The table below lists the band gap and lattice parameter a of 8 crystals with the zinc-blende structure, calculated with PBE in GPAW. As a rule, PBE underestimates band gaps compared with measurement.

```
crystal  band gap (eV)   a (Å)
BN               4.461  3.6228
NiO              0.000  4.4827
BP               1.250  4.5510
BAs              1.209  4.8153
BSb              0.760  5.2618
NiAs             0.000  5.2983
NbP              0.000  5.5783
CdAs             0.000  6.1202
```

In general, the larger the lattice parameter a, the smaller the band gap, although the trend is not strict. An exception: BSb has a larger lattice parameter a than NiO (5.2618 Å and 4.4827 Å), but the band gap of BSb, 0.760 eV, is larger than that of NiO, 0.000 eV. Averaged over the 4 crystals that contain boron, the band gap is 1.920 eV, compared with 0.000 eV for the remaining crystals.